# Mean nearest-neighbour distance and Debye temperature for a set of crystals of three elements

All entries are calculated values: the mean nearest-neighbour distance and Debye temperature of 13 crystals of three elements, computed with PET-MAD-S 1.6 using UPET.

| crystal | structure | mean nearest-neighbour distance (Å) | elastic Debye temperature (K) |
|---|---|---|---|
| Cs3RbI4 | Im-3m | 3.951 | 123.9 |
| Ca3AsBr3 | Pm-3m | 2.962 | 284.7 |
| In2Ag9Au | Cmmm | 2.925 | 194.7 |
| MgCd4Te5 | R3m | 2.823 | 139.9 |
| ZnCd3Te4 | Pm | 2.744 | 163.4 |
| Cd5TeSe4 | I-4m2 | 2.680 | 180.4 |
| ZrHfSi2 | P4/mmm | 2.674 | 311.8 |
| AlIr2W | P4/mmm | 2.637 | 399.6 |
| Ge4TeSe3 | R3m | 2.634 | 198.6 |
| LaAl3Pd | I4mm | 2.634 | 318.7 |
| Hf3PtS8 | R-3m | 2.478 | 247.7 |
| Sc2GaN3 | P3m1 | 2.027 | 444.1 |
| CrWO6 | P4/mmm | 1.830 | 679.2 |

Mean nearest-neighbour distance and Debye temperature are negatively correlated in this set: crystals whose mean nearest-neighbour distance is larger mostly have a lower Debye temperature. One exception concerns Ca3AsBr3 and Cd5TeSe4. The mean nearest-neighbour distance is larger for Ca3AsBr3 (2.962 Å) than for Cd5TeSe4 (2.680 Å), whereas the Debye temperature is higher for Ca3AsBr3 (284.7 K) than for Cd5TeSe4 (180.4 K). Among these crystals, Cs3RbI4 has the largest mean nearest-neighbour distance (3.951 Å) and CrWO6 the smallest mean nearest-neighbour distance (1.830 Å).